Computed surface energy and density of states near the Fermi level for films with (010) faces that contain nitrogen

For 10 films with (010) faces that contain nitrogen, the surface energy and density of states near the Fermi level were calculated with PBEsol, using SIESTA 5.4.2, and are collected in the table.

```
crystal,crystal structure,film,surface energy (J/m²),DOS within 0.2 eV of the Fermi level (states/eV per atom)
HfTiN(010),Pmn2_1,10.3 Å,3.172,0.92
Zr2Ti2CrN5(010),Immm,8.7 Å,1.490,0.36
Zr2HfTiN2(010),Amm2,11.4 Å,2.590,0.81
Ta2WCN2(010),Amm2,4.4 Å,3.788,0.85
Ta3CN2(010),Cm,4.4 Å,3.503,0.82
HfNb2CN2(010),Imm2,6.6 Å,1.818,0.25
Zr4CN3(010),C2/m,8.1 Å,3.196,0.37
Zr4CrN5(010),Immm,9.0 Å,1.511,0.31
ZrTiN2(010),Pmmn,4.4 Å,1.656,0.42
VW2CN2(010),Amm2,8.5 Å,3.210,0.45
```

In general, the density of states near the Fermi level is higher where the surface energy is higher. An exception is seen for Ta3CN2(010) and HfTiN(010): Ta3CN2(010) has the higher surface energy of the two (3.503 J/m² against 3.172 J/m²), yet its density of states near the Fermi level is lower (0.82 states/eV per atom against 0.92 states/eV per atom). For HfTiN(010) and Zr4CN3(010), the values of surface energy lie close together (3.172 J/m², 3.196 J/m²), whereas those of density of states near the Fermi level do not (0.92 states/eV per atom, 0.37 states/eV per atom).